Here you find 8 crystals that contain rhenium with their longitudinal speed of sound, minimum optical phonon frequency and Debye temperature, each calculated with PET-MAD-S 1.6 in UPET.

| crystal | longitudinal speed of sound (km/s) | min. optical phonon at Γ (cm⁻¹) | elastic Debye temperature (K) |
|---|---|---|---|
| CsReN2F2 (C2/c) | 2.86 | −89.70 | 180.7 |
| TiRe3Te4S4 (R3m) | 3.48 | 83.54 | 215.9 |
| Re3MoTe4S4 (R3m) | 3.70 | 95.07 | 237.3 |
| AlRe3 (Fm-3m) | 4.66 | 101.26 | 262.1 |
| TaVRe2 (P2/m) | 4.23 | 99.01 | 283.0 |
| TaNbRe2 (P2/m) | 4.17 | 98.34 | 287.6 |
| TiTaRe2 (P2/m) | 4.38 | 117.10 | 302.0 |
| ReW3 (P2/m) | 4.46 | 100.69 | 315.1 |

- TiTaRe2 has the highest minimum optical phonon frequency in the table, 117.10 cm⁻¹, and CsReN2F2 has the lowest, −89.70 cm⁻¹.
- As the longitudinal speed of sound rises, the minimum optical phonon frequency tends to rise too.
- AlRe3 does not fit this tendency: its longitudinal speed of sound is higher than that of TiTaRe2 (4.66 km/s against 4.38 km/s), yet its minimum optical phonon frequency is lower, 101.26 cm⁻¹ against 117.10 cm⁻¹.

A minus sign in front of a frequency marks it as imaginary. Imaginary frequencies show that this form of the structure is not stable.